# Calculated values of minimum direct gaps for crystals that contain oxygen

We calculated the minimum direct gaps of 15 crystals that contain oxygen with PBE, running FLEUR, and the values are set out in the table below. The column with the mean atomic mass did not come from the calculations but from the formulas.

| crystal | structure | mean atomic mass (u) | minimum direct gap (eV) |
|---|---|---|---|
| Rh2O3 | R-3c | 51 | 0.83 |
| HfAl2GeO6 | P4/mmm | 40 | 2.47 |
| K2NbBiO6 | Fm-3m | 48 | 0.21 |
| TiO2 | rutile | 27 | 1.83 |
| Zr3HfO8 | Pmmm | 48 | 3.34 |
| Sr2ZrTiO6 | Fm-3m | 41 | 2.41 |
| TiSnPb2O6 | I4/m | 68 | 2.23 |
| ZrGeO3 | cubic perovskite | 42 | 1.84 |
| HfGeO4 | I4_1/a | 53 | 4.08 |
| Zr2HfO6 | P-3m1 | 51 | 3.71 |
| ScBO3 | R-3c | 21 | 4.14 |
| NbInO4 | Cmmm | 45 | 2.00 |
| SrZrO3 | cubic perovskite | 45 | 3.63 |
| TaInO4 | Cmmm | 60 | 2.47 |
| LaAlO3 | cubic perovskite | 43 | 3.62 |

The largest minimum direct gap in the table was that of ScBO3, 4.14 eV, and the smallest was that of K2NbBiO6, 0.21 eV. Across these crystals, the mean atomic mass did not follow the minimum direct gap in any recognisable way. For the 4 crystals that contain hafnium, the mean minimum direct gap was 3.40 eV. For the rest of the table it was 2.29 eV. For HfGeO4 and ScBO3, the minimum direct gap was almost the same (4.08 eV and 4.14 eV), while the mean atomic mass was not (53 u and 21 u).